**Computed gap between filled and empty levels and substitution energy of phosphorus-doped crystals that contain arsenic**

For 10 phosphorus-doped crystals that contain arsenic we computed the gap between filled and empty levels and substitution energy at the r2SCAN level in VASP. The results are given in the following table.

| crystal | crystal structure | defect | gap between filled and empty levels (eV) | substitution energy (eV) |
|---|---|---|---|---|
| MgSiAs2 | I-42d | P-doped, cell of 32 atoms | 1.512 | -0.2 |
| GaAs | wurtzite | P-doped, cell of 36 atoms | 1.032 | -0.1 |
| AlIn2As3 | I-4m2 | P-doped, cell of 30 atoms | 0.833 | 0.0 |
| Si3As4 | P-43m | P-doped, cell of 28 atoms | 0.643 | -0.1 |
| LiAsSe2 | C2/m | P-doped, cell of 32 atoms | 0.484 | 0.2 |
| AlIn5As6 | Cm | P-doped, cell of 24 atoms | 0.458 | 0.0 |
| ZnSnAs2 | I-42d | P-doped, cell of 32 atoms | 0.372 | 0.0 |
| GaIn3As4 | R3m | P-doped, cell of 32 atoms | 0.081 | 0.0 |
| Sr2As | I4/mmm | P-doped, cell of 30 atoms | 0.000 | 0.3 |
| Ga6In2Sb3As5 | P3m1 | P-doped, cell of 48 atoms | 0.000 | 0.1 |

As a rule of thumb for this table, the higher the substitution energy, the smaller the gap between filled and empty levels, although the trend is not strict. The trend does not hold for P-doped LiAsSe2 and P-doped GaIn3As4. The substitution energy is 0.2 eV for P-doped LiAsSe2 and 0.0 eV for P-doped GaIn3As4, while the gap between filled and empty levels is 0.484 eV for P-doped LiAsSe2, which is larger than the 0.081 eV of P-doped GaIn3As4. The substitution energy is highest for P-doped Sr2As (0.3 eV) and lowest for P-doped MgSiAs2 (-0.2 eV).